# Table of change in volume per atom and maximum gap near the Fermi level for cadmium-doped crystals

The change in volume per atom and maximum gap near the Fermi level of 10 cadmium-doped crystals follow. They were calculated with Quantum ESPRESSO 7.5, using PBEsol.

| crystal | crystal structure | defect | change in volume (%) | max. gap near the Fermi level (eV) |
|---|---|---|---|---|
| ScInO3 | P6_3/mmc | Cd-doped, cell of 30 atoms | 0.7 | 2.3 |
| AlP | zinc blende | Cd-doped, cell of 32 atoms | 1.1 | 1.4 |
| Al3GaAs2P2 | Cm | Cd-doped, cell of 32 atoms | 1.1 | 1.3 |
| ScInN2 | R-3m | Cd-doped, cell of 28 atoms | 1.3 | 1.9 |
| ZnSiO3 | R32 | Cd-doped, cell of 40 atoms | 2.1 | 2.9 |
| Sc2GaN3 | I4/mmm | Cd-doped, cell of 30 atoms | 2.1 | 0.4 |
| GaAlN2 | Pmn2_1 | Cd-doped, cell of 32 atoms | 2.2 | 2.5 |
| ScAl3N4 | P3m1 | Cd-doped, cell of 32 atoms | 2.8 | 2.4 |
| Li2Ta2PbO7 | I4/mmm | Cd-doped, cell of 24 atoms | 3.9 | 2.6 |
| LiZnN | half-Heusler | Cd-doped, cell of 48 atoms | 4.2 | 0.3 |

- The largest maximum gap near the Fermi level belongs to Cd-doped ZnSiO3, at 2.9 eV. The smallest maximum gap near the Fermi level belongs to Cd-doped LiZnN, at 0.3 eV.
- No consistent relation between the maximum gap near the Fermi level and the change in volume per atom appears in this set.
- Of the crystals listed, 3 contain oxygen. Mean maximum gap near the Fermi level: 2.6 eV. Mean for the remainder: 1.5 eV.